Below are 15 oxygen interstitials with their maximum shift of a host atom, gap between filled and empty levels and defect formation energy. I computed every value in VASP 6.6.1 at the PBE level.

| crystal | crystal structure | defect | max. shift of a host atom (Å) | gap between filled and empty levels (eV) | defect formation energy (eV) |
|---|---|---|---|---|---|
| ZnGeAs2 | I-42d | O interstitial, cell of 33 atoms | 0.49 | 0.08 | -1.11 |
| BaCd2SeC | P3m1 | O interstitial, −1% biaxial strain in the (0001) plane, cell of 31 atoms | 0.56 | 0.00 | -2.81 |
| MgCdS2 | R-3m | O interstitial, cell of 29 atoms | 0.72 | 1.55 | -0.83 |
| Mg3ZnO4 | R-3m | O interstitial, cell of 33 atoms | 0.64 | 2.94 | 2.38 |
| AlGa2As3 | Cm | O interstitial, −1.6% biaxial strain in the (10-10) plane, cell of 25 atoms | 0.43 | 0.63 | -1.42 |
| ZnS | R3m | O interstitial, cell of 25 atoms | 0.45 | 1.94 | 0.27 |
| GaAlN2 | P3m1 | O interstitial, cell of 49 atoms | 0.54 | 2.69 | 1.37 |
| GeO2 | P4_2/mnm | O interstitial, −2% biaxial strain in the (001) plane, cell of 25 atoms | 0.60 | 1.50 | 6.34 |
| Sn3N4 | P6_3/m | O interstitial, cell of 29 atoms | 0.58 | 0.14 | 0.28 |
| Si4Sn | Cm | O interstitial, cell of 31 atoms | 0.41 | 0.55 | -2.96 |
| Si11Ge | Pmm2 | O interstitial, cell of 25 atoms | 0.45 | 0.62 | -2.65 |
| Sc4InN5 | C2/m | O interstitial, cell of 31 atoms | 0.63 | 1.12 | 0.79 |
| MgO | R-3m | O interstitial, −2.4% biaxial strain in the (111) plane, cell of 33 atoms | 0.69 | 4.76 | 8.38 |
| Al2SiO5 | Pnnm | O interstitial, cell of 33 atoms | 0.29 | 2.97 | 2.20 |
| ZnSe | zinc blende | O interstitial, cell of 33 atoms | 0.74 | 1.11 | 0.23 |

- I find the highest defect formation energy for the O interstitial in MgO (8.38 eV) and the lowest defect formation energy for the O interstitial in Si4Sn (-2.96 eV).
- I see a tendency for crystals with a larger gap between filled and empty levels to have a higher defect formation energy too, with some exceptions.
- The O interstitial in MgCdS2 has a larger gap between filled and empty levels than the O interstitial in Sn3N4 (1.55 eV against 0.14 eV), yet its defect formation energy is lower (-0.83 eV against 0.28 eV).
- Averaged over the 4 crystals that contain oxygen, the defect formation energy is 4.83 eV. For the rest it is -0.80 eV.

All defects I list are neutral. Their energies assume that atoms are exchanged with the pure elements.